Below are distance to the site's neighbours and substitution energy of 8 antimony-doped crystals. All values were calculated with r2SCAN using VASP.

```
crystal,crystal structure,defect,mean distance to neighbours (Å),substitution energy (eV)
LiBi,P4/mmm,"Sb-doped, cell of 32 atoms",3.1695,-0.060
Te5Se,C2,"Sb-doped, cell of 36 atoms",2.8616,0.217
Si3Sn,R3m,"Sb-doped, cell of 28 atoms",2.5796,0.560
Ca3Zn2Cu2P4,P-3m1,"Sb-doped, cell of 33 atoms",2.5200,1.017
Si7Ge,P-43m,"Sb-doped, cell of 32 atoms",2.5719,1.084
Zn5Te4S,R3m,"Sb-doped, cell of 40 atoms",2.8857,2.220
MgHg2Te2S,P3m1,"Sb-doped, cell of 24 atoms",2.5036,3.320
NbSiC2,P3m1,"Sb-doped, cell of 32 atoms",2.1302,3.583
```

Of all entries, Sb-doped NbSiC2 reaches the highest substitution energy (3.583 eV), while Sb-doped LiBi has the lowest (-0.060 eV). As a rule, the entries with larger distances to the site's neighbours show lower substitution energies. Sb-doped Zn5Te4S and Sb-doped Si3Sn go against this: Sb-doped Zn5Te4S has the larger distance to the site's neighbours (2.8857 Å against 2.5796 Å), yet its substitution energy is higher, 2.220 eV against 0.560 eV. Similar distance to the site's neighbours does not mean similar substitution energy: Sb-doped Ca3Zn2Cu2P4 and Sb-doped MgHg2Te2S have 2.5200 Å and 2.5036 Å, yet 1.017 eV and 3.320 eV.

Defect energies are for neutral defects, with atoms exchanged with the pure elements.